**Computed maximum zone-centre phonon frequency without LO shift and density of crystals that contain arsenic**

Covered here: 10 crystals that contain arsenic, each with its maximum zone-centre phonon frequency without LO shift and density as calculated by SevenNet-l3i5 in SevenNet 0.13.0.

```
crystal     structure  max. phonon at Γ, no LO shift (cm⁻¹)  density (g/cm³)
TaWMo2As4       P-6m2                                   264             8.67
TaNb3As2P2       Pmm2                                   341             8.18
Cr3NiAs4        P-3m1                                   244             6.75
In6AsN5          P31m                                   499             6.47
GaIn4As5          R3m                                   219             5.26
Ge3Sn3As8          R3                                   217             5.23
BiAsS4         I4_1/a                                   336             4.89
GaAlAs2           R3m                                   332             4.31
Al2GaAs3        I-4m2                                   365             4.06
NaAs           P4/mmm                                   197             3.96
```

No clear relation between maximum zone-centre phonon frequency without LO shift and density appears in this table.